The following table gives minimum optical phonon frequencies for 14 crystals that contain selenium. The values were obtained from PET-OMAD-S calculations performed with UPET. The mean atomic mass requires no calculation beyond the formula and is given for reference.

| crystal | structure | mean atomic mass (u) | min. optical phonon at Γ (cm⁻¹) |
|---|---|---|---|
| Ca2TiNbSe6 | P-3m1 | 69 | -83.3 |
| Sr2MgWSe6 | I4/m | 86 | -79.8 |
| InGe2Sb3Te4Se4 | Cm | 104 | -78.3 |
| LiCuAu2Se2 | P-6m2 | 104 | -68.1 |
| Zn5Te3Se2 | C2/m | 87 | -57.9 |
| PtGe4Te2Se3 | R3m | 98 | -27.4 |
| Cd4TeSeS2 | Pm | 90 | 25.9 |
| Zn6Te3Se2S | P3m1 | 80 | 26.9 |
| Cd7Se2S5 | I-4m2 | 79 | 28.6 |
| Pb5Se3S2 | C2/m | 134 | 34.1 |
| Zn2TeSe | P3m1 | 84 | 44.5 |
| Zn5Te2SeS2 | I-4m2 | 73 | 45.7 |
| Pb2TeSe | R-3m | 155 | 46.9 |
| LiIn2CuSe4 | I-4 | 77 | 56.9 |

Of all entries, the minimum optical phonon frequency is highest for LiIn2CuSe4, at 56.9 cm⁻¹, and lowest for Ca2TiNbSe6, at -83.3 cm⁻¹. No clear relation between minimum optical phonon frequency and mean atomic mass is evident in this table. Separating the table into the 5 crystals that contain sulfur and the rest gives mean values of minimum optical phonon frequency of 32.2 cm⁻¹ and -27.4 cm⁻¹, respectively.

In the table of phonon frequencies, a negative value denotes an imaginary frequency. Its presence indicates that the structure is not stable in this form. These results do not indicate whether each crystal can actually be prepared. Some of the crystals exist only in calculations.